Crystals of space group I4/mmm: minimum direct gaps

The minimum direct gaps listed here for 11 crystals of space group I4/mmm are calculated values (GLLB-SC, GPAW). Before the property calculations, each structure was relaxed with PBEsol. Unlike the other columns, the mean atomic mass is fixed by the formula alone.

```json
[
  {"crystal": "SiO2", "minimum direct gap (eV)": 10.1, "mean atomic mass (u)": 20},
  {"crystal": "BaO2", "minimum direct gap (eV)": 5.4, "mean atomic mass (u)": 56},
  {"crystal": "SrLi2Nb2O7", "minimum direct gap (eV)": 4.2, "mean atomic mass (u)": 33},
  {"crystal": "Cs2AlInBr4Cl2", "minimum direct gap (eV)": 4.0, "mean atomic mass (u)": 80},
  {"crystal": "Ta2O5", "minimum direct gap (eV)": 3.8, "mean atomic mass (u)": 63},
  {"crystal": "Ca4P2O", "minimum direct gap (eV)": 3.1, "mean atomic mass (u)": 34},
  {"crystal": "Bi2SO2", "minimum direct gap (eV)": 2.6, "mean atomic mass (u)": 96},
  {"crystal": "Cu4Cl2O", "minimum direct gap (eV)": 2.1, "mean atomic mass (u)": 49},
  {"crystal": "Ba4As2O", "minimum direct gap (eV)": 1.9, "mean atomic mass (u)": 102},
  {"crystal": "Ba4Sb2O", "minimum direct gap (eV)": 1.7, "mean atomic mass (u)": 116},
  {"crystal": "Ba4Bi2O", "minimum direct gap (eV)": 1.5, "mean atomic mass (u)": 140}
]
```

No crystal in the table exceeds SiO2 in minimum direct gap (10.1 eV), and none falls below Ba4Bi2O (1.5 eV). In this table, a larger minimum direct gap usually comes with a lower mean atomic mass. An exception: Cs2AlInBr4Cl2 has a larger minimum direct gap than Cu4Cl2O (4.0 eV against 2.1 eV), yet its mean atomic mass is higher (80 u against 49 u). Going down the group in Ba4As2O 1.9 eV, Ba4Sb2O 1.7 eV, Ba4Bi2O 1.5 eV, each substitution decreases the minimum direct gap.